**Fermi velocity and density of states near the Fermi level in crystals that contain selenium**

The values in the following table are the Fermi velocity and density of states near the Fermi level of 7 crystals that contain selenium. I obtained them from SCAN calculations carried out in GPAW 26.7.0. The structures used here had been relaxed beforehand with PBEsol, not with the method of the calculations themselves. The mean atomic mass in the table is not a result of the calculations. It follows directly from the formula.

```json
[
  {"crystal": "HgPbTeSe", "structure": "R3m", "mean Fermi velocity (×10⁵ m/s)": 6.031, "DOS within 0.2 eV of the Fermi level (states/eV per atom)": 0.25, "mean atomic mass (u)": 153.59},
  {"crystal": "GaTlTeSe", "structure": "P4mm", "mean Fermi velocity (×10⁵ m/s)": 7.134, "DOS within 0.2 eV of the Fermi level (states/eV per atom)": 0.36, "mean atomic mass (u)": 120.17},
  {"crystal": "LaSe", "structure": "rock salt", "mean Fermi velocity (×10⁵ m/s)": 7.338, "DOS within 0.2 eV of the Fermi level (states/eV per atom)": 0.56, "mean atomic mass (u)": 108.94},
  {"crystal": "AuSbSeS", "structure": "Amm2", "mean Fermi velocity (×10⁵ m/s)": 8.863, "DOS within 0.2 eV of the Fermi level (states/eV per atom)": 0.23, "mean atomic mass (u)": 107.44},
  {"crystal": "TeSe", "structure": "P4/mmm", "mean Fermi velocity (×10⁵ m/s)": 13.217, "DOS within 0.2 eV of the Fermi level (states/eV per atom)": 0.59, "mean atomic mass (u)": 103.29},
  {"crystal": "ScSe", "structure": "rock salt", "mean Fermi velocity (×10⁵ m/s)": 7.005, "DOS within 0.2 eV of the Fermi level (states/eV per atom)": 0.57, "mean atomic mass (u)": 61.96},
  {"crystal": "Ni2SeS", "structure": "P-6m2", "mean Fermi velocity (×10⁵ m/s)": 3.845, "DOS within 0.2 eV of the Fermi level (states/eV per atom)": 0.60, "mean atomic mass (u)": 57.10}
]
```

Knowing the Fermi velocity of a crystal in this table tells little about its density of states near the Fermi level. The highest Fermi velocity in the table belongs to TeSe (13.217 ×10⁵ m/s), the lowest to Ni2SeS (3.845 ×10⁵ m/s). The Fermi velocity hardly differs between GaTlTeSe (7.134 ×10⁵ m/s) and ScSe (7.005 ×10⁵ m/s), yet the density of states near the Fermi level does: 0.36 states/eV per atom against 0.57 states/eV per atom.